You'll find 11 point defects in crystals that contain oxygen listed below together with their maximum atomic spin moment and maximum gap near the Fermi level, each calculated with BLYP using VASP. The crystal structures themselves come from an earlier relaxation with PBEsol.

```
crystal     crystal structure                                             defect  max. spin moment of an atom (μB)  max. gap near the Fermi level (eV)
ScFeO3                    R32                       Sc vacancy, cell of 39 atoms                              3.66                                 0.4
WMoO6                    P4mm          O vacancy (next to 1 W), cell of 31 atoms                              0.00                                 0.5
CdSnO3                    R32                       Sn vacancy, cell of 29 atoms                              0.45                                 0.7
ZrHfTiGeO8                 Pm                                            6.25% N                              0.51                                 1.0
SrTiO3                 P4/mmm     25% V, +1.5% biaxial strain in the (001) plane                              0.71                                 1.2
Zn3BeO4                 I-42m         Zn vacancy (site 1 of 2), cell of 31 atoms                              0.36                                 1.5
NaLiNb2O6                  R3  Li-on-Nb antisite (site 1 of 2), cell of 40 atoms                              0.66                                 2.0
LiNbO3                    R3c                       Nb vacancy, cell of 39 atoms                              0.82                                 2.1
ZrSO                    P2_13                                            12.5% N                              0.28                                 2.3
LaYO3                   P-3m1                                            16.7% N                              0.47                                 3.5
MgSiO3                   C2/m                Mg-on-Si antisite, cell of 30 atoms                              0.48                                 4.2
```

The maximum atomic spin moment is largest for the Sc vacancy in ScFeO3, at 3.66 μB, and smallest for the O vacancy in WMoO6, at 0.00 μB. As far as this table goes, knowing the maximum atomic spin moment of a crystal tells you little about its maximum gap near the Fermi level.